The table below lists ionisation energy, electron affinity and minimum direct gap for 8 films with (11-20) faces. All values were calculated with RPBE in SIESTA 5.4.2. I took structures that had already been relaxed with PBEsol.

\begin{tabular}{lrrrrr}
\hline
crystal & crystal structure & film & ionisation energy (eV) & electron affinity (eV) & minimum direct gap (eV) \\
\hline
AlGaO3(11-20) & R3c & 9.8 Å & 6.89 & 4.535 & 2.351 \\
In4AsP2N(11-20) & R3m & 8.1 Å & 5.03 & 4.098 & 0.934 \\
MgGeN2(11-20) & P3m1 & 4.8 Å & 4.86 & 3.954 & 0.910 \\
ZnHgSeS(11-20) & P3m1 & 6.1 Å & 5.76 & 3.794 & 1.970 \\
Ga4InSb5(11-20) & R3m & 4.4 Å & 4.59 & 3.442 & 1.446 \\
AlIn2AsP2(11-20) & P3m1 & 4.1 Å & 5.34 & 3.356 & 2.132 \\
LaLuY2O6(11-20) & P3m1 & 3.7 Å & 4.12 & 0.891 & 3.360 \\
NaScO2(11-20) & R-3m & 9.4 Å & 4.09 & 0.692 & 3.396 \\
\hline
\end{tabular}

AlGaO3(11-20) has the largest electron affinity in the table, at 4.535 eV. NaScO2(11-20) has the smallest, at 0.692 eV. Crystals with a higher ionisation energy mostly have a larger electron affinity as well. It is a tendency, not a strict rule. ZnHgSeS(11-20) is one case that doesn't fit. Its ionisation energy of 5.76 eV is higher than the 5.03 eV of In4AsP2N(11-20). Its electron affinity of 3.794 eV is smaller than the 4.098 eV of In4AsP2N(11-20). Split the table by whether the crystals contain oxygen. The 3 that do average 2.039 eV in electron affinity, the others 3.729 eV.